### The elastic constant C33 and estimated Vickers hardness of crystals that contain tin, as calculated

Below are the elastic constant C33 and estimated Vickers hardness of 9 crystals that contain tin, all calculated with PET-OMAD-S in UPET.

| crystal | C33 (GPa) | estimated Vickers hardness (GPa) |
|---|---|---|
| SiSn7 (P3m1) | 79.27 | 2.86 |
| Si4Ge5Sn (I-4m2) | 104.59 | 5.58 |
| GeSn2C (P-4m2) | 109.12 | 4.44 |
| GeSn4C (P3m1) | 109.97 | 2.59 |
| Si3Ge5Sn2 (R3m) | 120.30 | 4.61 |
| Si2Ge3Sn (P3m1) | 125.77 | 4.85 |
| Si13Sn (R3) | 158.56 | 6.89 |
| Ge3Sn3N8 (P-6) | 265.95 | 7.67 |
| Ge3Sn3N8 (R3) | 277.58 | 7.83 |

Where the estimated Vickers hardness is higher, the elastic constant C33 tends to be higher too. Compare Si4Ge5Sn with GeSn4C. The estimated Vickers hardness of Si4Ge5Sn is higher (5.58 GPa against 2.59 GPa), and still its elastic constant C33 of 104.59 GPa is lower than that of GeSn4C, which is 109.97 GPa. Looking at elastic constant C33, Ge3Sn3N8 (R3) comes out highest at 277.58 GPa and SiSn7 lowest at 79.27 GPa. On average, the elastic constant C33 is 117.70 GPa for the 5 crystals that contain silicon and 190.66 GPa for the others.